Here are 9 crystals of space group P4/mmm. The elastic constant C12 and formation energy in each row come from LDA calculations run in VASP.

```
crystal	C12 (GPa)	formation energy (eV/atom)
Sn2SeS	69.28	-0.465
ScAlN2	76.37	-1.792
HfTi2Fe	84.88	-0.220
Ba3ZrHf2O9	88.70	-3.794
YScN2	107.22	-2.118
CaNbSO2	112.03	-2.547
MgZn2CdO4	125.48	-1.836
TiInN2	143.74	-0.772
Mn2FeNi	260.17	-0.028
```

The formation energy ranges from -3.794 eV/atom for Ba3ZrHf2O9 up to -0.028 eV/atom for Mn2FeNi. The formation energy and the elastic constant C12 vary here without any clear connection.